UPET calculations at the PET-MAD-S 1.6 level supplied the minimum optical phonon frequency and mean nearest-neighbour distance of the 14 crystals of space group Pmn2_1 collected here. The mean atomic mass is not a calculated result. It follows directly from the chemical formula.

```
crystal  min. optical phonon at Γ (cm⁻¹)  mean atomic mass (u)  mean nearest-neighbour distance (Å)
MgPbF4                           −172.99                    51                                2.108
Ag2SiSn                            45.91                    91                                2.693
BaSrF4                             50.01                    50                                2.517
Al2SbAs                            62.29                    63                                2.517
Ti2SiSn                            77.86                    61                                2.606
TaNbO4                             81.25                    56                                1.970
HfIrSi2                            91.22                   107                                2.549
RuWP2                              96.29                    87                                2.415
GaBSbN                             98.95                    54                                1.846
MoTeSe                            106.88                   101                                2.571
Zr2SiGe                           117.05                    71                                2.634
TaWCN                             140.04                    98                                2.193
ScNbSi2                           147.23                    49                                2.522
VWCN                              165.74                    65                                2.132
```

Set against each other, the minimum optical phonon frequencies and mean atomic masses of these crystals scatter without a clear pattern. Among the 3 crystals that contain nitrogen, the mean minimum optical phonon frequency is 134.91 cm⁻¹, compared with 63.91 cm⁻¹ among the others. Imaginary phonon frequencies appear in the table as negative numbers. Any such entry means the structure, as shown, is not stable.